## Table of density and estimated Vickers hardness for crystals with the wurtzite structure

This table gives calculated density and estimated Vickers hardness for 7 crystals with the wurtzite structure. The method is AM05, and the calculations were done in SIESTA.

| crystal | density (g/cm³) | estimated Vickers hardness (GPa) |
|---|---|---|
| InN | 6.77 | 7 |
| BSb | 6.06 | 13 |
| GaSb | 5.44 | 5 |
| GaAs | 5.18 | 6 |
| InP | 4.67 | 5 |
| AlSb | 4.16 | 4 |
| AlN | 3.24 | 18 |

The density ranges from 3.24 g/cm³ for AlN to 6.77 g/cm³ for InN. Sorted by estimated Vickers hardness, the crystals show no orderly pattern in their densities. One element is exchanged down its group, and the density goes up at some steps and not at others: BSb 6.06 g/cm³, AlSb 4.16 g/cm³, GaSb 5.44 g/cm³.